The following table summarizes the ionisation energy, electron affinity and band gap calculated for 7 films that contain sulfur, where every calculation used r2SCAN+D4 in the unnamed plane-wave code.

| crystal | crystal structure | film | ionisation energy (eV) | electron affinity (eV) | band gap (eV) |
|---|---|---|---|---|---|
| KAuS(100) | Cmcm | 15.7 Å | 4.512 | 2.10 | 2.413 |
| Zn2Cd2SeS3(11-20) | R3m | 4.0 Å | 6.196 | 3.53 | 2.662 |
| MgCdS2(11-20) | P3m1 | 8.1 Å | 6.596 | 3.58 | 3.014 |
| ZnBe3TeSe2S(010) | Cm | 15.2 Å | 5.896 | 3.79 | 2.108 |
| CdS(10-10) | wurtzite | 7.1 Å | 6.179 | 4.16 | 2.023 |
| In2S3(10-10) | R-3c | 3.8 Å | 6.628 | 4.32 | 2.310 |
| Cu2SiS3(110) | Cmc2_1 | 5.4 Å | 5.502 | 4.55 | 0.950 |

A smaller band gap is mostly found in crystals whose electron affinity is larger. Not all pairs follow the trend. For MgCdS2(11-20), the electron affinity is larger than for KAuS(100) (3.58 eV against 2.10 eV), while the band gap of MgCdS2(11-20) (3.014 eV) is larger than that of KAuS(100) (2.413 eV).